Results for crystals with the Heusler structure: density and lattice parameter a

For 18 crystals with the Heusler structure, the table gives the density and lattice parameter a. The values come from calculations with MACE-MPA-0, carried out in MACE 0.3.16. The mean atomic mass is not a result of the calculations. It follows directly from the formula.

```
crystal,mean atomic mass (u),density (g/cm³),a (Å)
V2MnSi,46.23,6.40,5.77
VAlNi2,48.83,6.68,5.79
TiAlNi2,48.06,6.28,5.88
FeRu2Si,71.52,9.17,5.92
MgGaNi2,52.85,6.72,5.94
HfAlNi2,80.71,9.52,6.08
MgAlIr2,108.93,12.64,6.12
TiZn2Pd,71.26,8.00,6.19
MnGaPd2,84.38,9.37,6.21
Cu2AgSn,88.42,9.13,6.36
MnAlAu2,118.97,12.11,6.39
ScInCu2,71.72,7.14,6.44
MgCdAg2,88.11,7.75,6.71
Li2InPb,83.97,6.48,7.01
TbInAu2,166.92,12.82,7.02
TmYAg2,118.39,8.26,7.25
Lu2MgIn,122.27,8.01,7.40
RbKAu2,129.63,6.23,8.21
```

Of all crystals in the table, RbKAu2 has the largest lattice parameter a, at 8.21 Å. The smallest lattice parameter a belongs to V2MnSi, at 5.77 Å. The lattice parameter a and the mean atomic mass mostly rise together in this table. ScInCu2 and MgAlIr2 form an exception. The lattice parameter a of ScInCu2 (6.44 Å) is larger than that of MgAlIr2 (6.12 Å). Even so, the mean atomic mass of ScInCu2 (71.72 u) is lower than that of MgAlIr2 (108.93 u). A further exception appears when Li2InPb is compared with Cu2AgSn. Here Li2InPb shows the larger lattice parameter a (7.01 Å against 6.36 Å). Yet its mean atomic mass of 83.97 u is lower than the 88.42 u found for Cu2AgSn. For the 3 crystals that contain gold, the mean lattice parameter a is 7.21 Å. It is 6.34 Å for all other crystals. Li2InPb and TbInAu2 have nearly the same lattice parameter a, 7.01 Å and 7.02 Å. Their mean atomic masses differ clearly, at 83.97 u and 166.92 u.